## Table of density of states near the Fermi level and work function for films that contain arsenic

The table lists 6 films that contain arsenic. For each, it gives the density of states near the Fermi level and work function. All values were calculated with WC in GPAW 26.7.0. The structures came from an earlier relaxation. That relaxation used PBE.

| crystal | crystal structure | film | DOS within 0.2 eV of the Fermi level (states/eV per atom) | work function (eV) |
|---|---|---|---|---|
| AlInSbAs(11-20) | R3m | 7.9 Å | 0.268 | 4.0 |
| Mn3Bi2As(10-10) | – | 11 Å, As at the surface | 0.477 | 4.6 |
| WAs2(100) | C2/m | 12.0 Å | 0.590 | 4.7 |
| Rh3Ge2As(100) | – | 9 Å, As at the surface | 0.621 | 4.8 |
| Fe2Sb3As(010) | – | 13 Å, As at the surface | 0.651 | 4.5 |
| LiCoAs(001) | P4/nmm | 12.3 Å | 0.792 | 2.9 |

Sort the crystals by work function. The density of states near the Fermi level then shows no clear order. Among these crystals, Rh3Ge2As(100) has the largest work function. LiCoAs(001) has the smallest one.